Calculated volume per atom and elastic constant C33 of crystals of space group P-62m

The following table contains the calculated volume per atom and elastic constant C33 for 7 crystals of space group P-62m. All values were obtained with PET-OMat-S in UPET.

| crystal | volume per atom (Å³) | C33 (GPa) |
|---|---|---|
| Ba2NaLiSb2 | 34.4 | 55.97 |
| Ba2NaLiBi2 | 36.3 | 48.78 |
| Ba2NaLiAs2 | 29.6 | 64.47 |
| YMgPt | 21.4 | 111.71 |
| NbCoB | 11.1 | 361.28 |
| CoMoGe | 13.5 | 290.91 |
| TiCrSb | 17.6 | 88.79 |

Among these crystals, the elastic constant C33 reached its maximum of 361.28 GPa for NbCoB and its minimum of 48.78 GPa for Ba2NaLiBi2. A tendency was seen for the volume per atom to be smaller in crystals with a higher elastic constant C33. An exception was YMgPt, whose elastic constant C33 of 111.71 GPa exceeded the 88.79 GPa of TiCrSb, while its volume per atom of 21.4 Å³ was larger than the 17.6 Å³ of TiCrSb.